Table: lattice parameter a and formation energy of crystals of space group I4mm

For 8 crystals of space group I4mm, the lattice parameter a and formation energy were calculated with LDA using ABINIT, and the results are collected in the table below. Note the mean atomic mass column: it comes straight from the formula rather than from the calculations.

| crystal | a (Å) | formation energy (eV/atom) | mean atomic mass (u) |
|---|---|---|---|
| BaHf2PbO6 | 5.78 | −3.3469 | 79.75 |
| BaTi2PbO6 | 5.51 | −3.0821 | 53.63 |
| Ca2ZrTiS2O4 | 5.34 | −3.0546 | 34.74 |
| ZrTiPb2O6 | 5.62 | −2.7073 | 64.95 |
| ZrTiGe2O6 | 5.36 | −2.5147 | 38.03 |
| ZrTiPb2S2O4 | 5.46 | −2.1961 | 68.16 |
| ZrTiSn2S2O4 | 5.41 | −2.1627 | 50.46 |
| ZrTiCd2S2O4 | 5.30 | −2.1047 | 49.20 |

BaHf2PbO6 has the largest lattice parameter a in the table, at 5.78 Å, whereas the smallest lattice parameter a belongs to ZrTiCd2S2O4, at 5.30 Å. Crystals with a larger lattice parameter a tend to have a higher mean atomic mass as well, although the trend is not perfect.

Compare BaTi2PbO6 with ZrTiPb2S2O4: BaTi2PbO6 has the larger lattice parameter a (5.51 Å against 5.46 Å) but the lower mean atomic mass (53.63 u against 68.16 u). For the 4 crystals that contain lead, the mean lattice parameter a comes to 5.59 Å. For all other crystals it is 5.35 Å.